For 14 crystals that contain oxygen, the band gaps were calculated with LDA (VWN). The program used was FLEUR MaX-R8.1. The table below shows the results. The crystal structures were relaxed beforehand with a different method, PBEsol. The mean atomic mass follows from the chemical formula alone, so it is not a calculated result.

| crystal | structure | mean atomic mass (u) | band gap (eV) |
|---|---|---|---|
| Mg2ZnCdO4 | P4/mmm | 36.30 | 0.2 |
| HfTiPb2O6 | Fm-3m | 73.68 | 2.4 |
| LaOF | half-Heusler | 57.97 | 4.8 |
| TiGeSn2O8 | P-1 | 40.49 | 1.7 |
| Sr3MgO4 | P4/mmm | 43.90 | 2.9 |
| AlGaIn2O6 | P-6m2 | 42.23 | 1.8 |
| La2AlRuO6 | R-3 | 50.19 | 0.0 |
| SrZrO3 | cubic perovskite | 45.37 | 3.3 |
| CdTiO3 | R3c | 41.65 | 2.4 |
| TaO2 | rutile | 70.98 | 0.0 |
| ScAlGaInO6 | R3 | 35.25 | 3.1 |
| Ba2TiPbO6 | Fm-3m | 62.57 | 1.5 |
| PbTiO3 | I4/m | 60.61 | 2.2 |
| LaCoO3 | R-3c | 49.17 | 0.0 |

For these crystals, the band gap and the mean atomic mass are not related in any obvious way.

When comparing with measurements, expect band gaps from LDA (VWN) to be smaller as a rule.